**Calculated elastic constant C33, bulk modulus, elastic constant C13 and transverse speed of sound: crystals of three elements**

7 crystals of three elements, elastic constant C33, bulk modulus, elastic constant C13 and transverse speed of sound. All values calculated with PET-OMat-S in UPET.

| crystal | structure | C33 (GPa) | bulk modulus (GPa) | C13 (GPa) | transverse speed of sound (km/s) |
|---|---|---|---|---|---|
| NdAlO3 | R-3c | 374 | 186 | 88.8 | 4.2 |
| Co3Cu5Ru2 | P-6m2 | 288 | 164 | 95.5 | 2.8 |
| NiRuSi | P-62m | 213 | 210 | 170.8 | 2.8 |
| NiSnN2 | P3m1 | 213 | 147 | 97.8 | 2.3 |
| Hg5SeS4 | I-4m2 | 59 | 47 | 41.2 | 1.5 |
| HfPdTe4 | P-3m1 | 20 | 23 | 12.1 | 1.3 |
| Cs5AgSe3 | P-62m | 18 | 11 | 2.3 | 0.7 |

In most cases, the higher the transverse speed of sound, the higher the elastic constant C33. The highest transverse speed of sound belongs to NdAlO3, at 4.2 km/s. The lowest belongs to Cs5AgSe3, at 0.7 km/s.